Calculations with RPBE, carried out in VASP 6.6.1, yielded the maximum atomic spin moments of the 9 crystals that contain titanium shown in the table. The geometries were taken from an earlier relaxation with PBEsol. The mean atomic mass is not a result of the calculations but follows from the chemical formula.

| crystal | structure | max. spin moment of an atom (μB) | mean atomic mass (u) |
|---|---|---|---|
| CsTiCl3 | cubic perovskite | 1.638 | 57.4 |
| CsTiI2Cl | P4/mmm | 1.631 | 94.0 |
| CsTiI3 | cubic perovskite | 1.618 | 112.3 |
| Ti2AlGaO6 | R3 | 0.884 | 28.8 |
| Ti2NbVO8 | Cmm2 | 1.481 | 30.6 |
| TiV2MoO8 | P-1 | 1.302 | 31.1 |
| Ti4FeCoIr2 | R-3m | 1.328 | 86.3 |
| TiV3O8 | C2/m | 1.009 | 27.4 |
| TiVMo2O8 | P-1 | 0.951 | 34.9 |

In most cases, the maximum atomic spin moment is larger where the mean atomic mass is higher. An exception is formed by CsTiI3 and CsTiCl3: CsTiI3 has the higher mean atomic mass (112.3 u against 57.4 u), yet its maximum atomic spin moment is smaller (1.618 μB against 1.638 μB). The mean maximum atomic spin moment is 1.629 μB among the 3 crystals that contain caesium and 1.159 μB among the others.